The table that follows gives calculated values of band gap, lattice parameter b, lattice parameter a and formation energy for 12 crystals of space group P2/m that contain nitrogen. All calculations were run in VASP with LDA.

| crystal | band gap (eV) | b (Å) | a (Å) | formation energy (eV/atom) |
|---|---|---|---|---|
| NbRuN2 | 0.0 | 3.159 | 4.80 | −0.5881 |
| HfTi2CrN4 | 0.0 | 3.017 | 5.11 | −1.7809 |
| YAlGa2N4 | 1.0 | 3.121 | 5.22 | −0.9460 |
| TiNbN2 | 0.0 | 3.007 | 5.26 | −1.8211 |
| YScAl2N4 | 0.5 | 3.095 | 5.29 | −1.7371 |
| YScGa2N4 | 1.3 | 3.170 | 5.29 | −1.1945 |
| TaNbN2 | 0.0 | 3.083 | 5.35 | −1.3686 |
| HfTaNb2N4 | 0.0 | 3.109 | 5.36 | −1.6062 |
| YScGaInN4 | 1.5 | 3.251 | 5.44 | −1.0848 |
| YAlIn2N4 | 0.5 | 3.261 | 5.52 | −0.7859 |
| YScIn2N4 | 1.8 | 3.309 | 5.55 | −1.0884 |
| YScB2N4 | 0.0 | 2.648 | 5.57 | −0.6473 |

Broadly speaking, band gap and lattice parameter b move together: the crystals whose band gap is larger mostly show a larger lattice parameter b. Counter to this trend, the band gap of YScAl2N4 (0.5 eV) is larger than that of NbRuN2 (0.0 eV), and yet the lattice parameter b of YScAl2N4 (3.095 Å) is smaller than that of NbRuN2 (3.159 Å). The largest lattice parameter b in the table, 3.309 Å, belongs to YScIn2N4, whereas YScB2N4 has the smallest, 2.648 Å.

Calculations of this kind do not show whether all of these crystals can be made. Some of them exist only on paper.